# Calculated maximum atomic spin moments of crystals of three elements

The maximum atomic spin moments of 12 crystals of three elements are given below. These values come from calculations with BLYP in Quantum ESPRESSO. All crystal structures had been optimized with PBE before the calculations. Note on the mass column: it comes from the formula alone, not from the calculations.

```
crystal   structure  max. spin moment of an atom (μB)  mean atomic mass (u)
VWO4         Pmn2_1                               1.2                  49.8
Al8CoNi7       Pmmm                               0.5                  42.9
TiFeO3          R3c                               3.4                  30.3
Ti2CoCu      P4/nmm                               1.3                  54.6
TiIrO3          R3c                               0.4                  57.6
MgCo2O3        P3m1                               2.4                  31.7
Na2VF6        P-3m1                               0.8                  23.4
VWO5         Pmn2_1                               0.5                  45.0
Co2SiO4      spinel                               2.5                  30.0
MnCdSe2         R3m                               4.2                  81.3
MnCdTe2         R3m                               4.3                 105.6
Na2VF6         C2/m                               0.8                  23.4
```

The largest maximum atomic spin moment in the table belongs to MnCdTe2, at 4.3 μB. The smallest belongs to TiIrO3, at 0.4 μB. Does the mean atomic mass follow the maximum atomic spin moment? For these crystals, no clear pattern emerges. Split the table into two groups. The 4 crystals that contain vanadium have a mean maximum atomic spin moment of 0.8 μB. The others have a mean of 2.4 μB.